### Table: shear modulus and Debye temperature for crystals of space group Imm2

The table below lists the shear modulus and Debye temperature of 9 crystals of space group Imm2, all calculated with PET-MAD-S 1.6 in UPET 0.3.1.

```
crystal,shear modulus (GPa),elastic Debye temperature (K)
Al2In3P5,36.3,352.91
Zn3CdHgSe5,22.6,221.35
In3SbAsP,25.2,233.34
Cu2GeSe2S,27.2,277.06
ZnHg2TeS2,17.1,177.37
Al2GaP3,48.1,489.44
Ga2InSbAs2,31.0,263.78
Al2In3Sb3As2,25.8,241.31
Zn2BeSeS2,41.9,394.58
```

The Debye temperature ranges from 177.37 K for ZnHg2TeS2 up to 489.44 K for Al2GaP3. If you sort by shear modulus, you will see the Debye temperature climb along with it for most of the crystals, though not for every one. For Ga2InSbAs2 and Cu2GeSe2S the rule breaks down. The shear modulus is 31.0 GPa for Ga2InSbAs2 and 27.2 GPa for Cu2GeSe2S, while the Debye temperature is 263.78 K for Ga2InSbAs2 and 277.06 K for Cu2GeSe2S, so the Debye temperature of Ga2InSbAs2 is lower. The mean Debye temperature is 361.22 K among the 3 crystals that contain aluminium and 261.25 K among the rest.